This table covers 7 point defects in crystals that contain oxygen. Its columns give the gap between filled and empty levels and maximum atomic spin moment, computed with HSE06+D3(BJ) using the unnamed code. The geometries were fixed in advance. They had been relaxed with PBE.

| crystal | crystal structure | defect | gap between filled and empty levels (eV) | max. spin moment of an atom (μB) |
|---|---|---|---|---|
| InHO2 | Pmn2_1 | In vacancy, cell of 31 atoms | 1.7 | 0.63 |
| Ti4SN4O | Cm | C-doped, cell of 30 atoms | 1.6 | 0.38 |
| NaNbO3 | R3c | N-doped, cell of 30 atoms | 0.9 | 0.60 |
| TaNbAl2N4O2 | P1 | Al vacancy (site 1 of 2), cell of 29 atoms | 0.6 | 0.58 |
| Zr2TeSO2 | P2_1 | N-doped, cell of 24 atoms | 0.1 | 0.22 |
| SrCeO3 | P3m1 | K-doped, cell of 30 atoms | 0.0 | 0.12 |
| AlGaCu2O4 | P-3m1 | Cu vacancy, cell of 31 atoms | 0.0 | 0.23 |

Now compare the gap between filled and empty levels with the maximum atomic spin moment. Crystals whose gap between filled and empty levels is larger mostly have a larger maximum atomic spin moment too. This is a tendency, not a strict rule. Not every pair follows this. For C-doped Ti4SN4O, the gap between filled and empty levels is 1.6 eV, above the 0.9 eV of N-doped NaNbO3. But the maximum atomic spin moment of C-doped Ti4SN4O is 0.38 μB, which is smaller than the 0.60 μB of N-doped NaNbO3.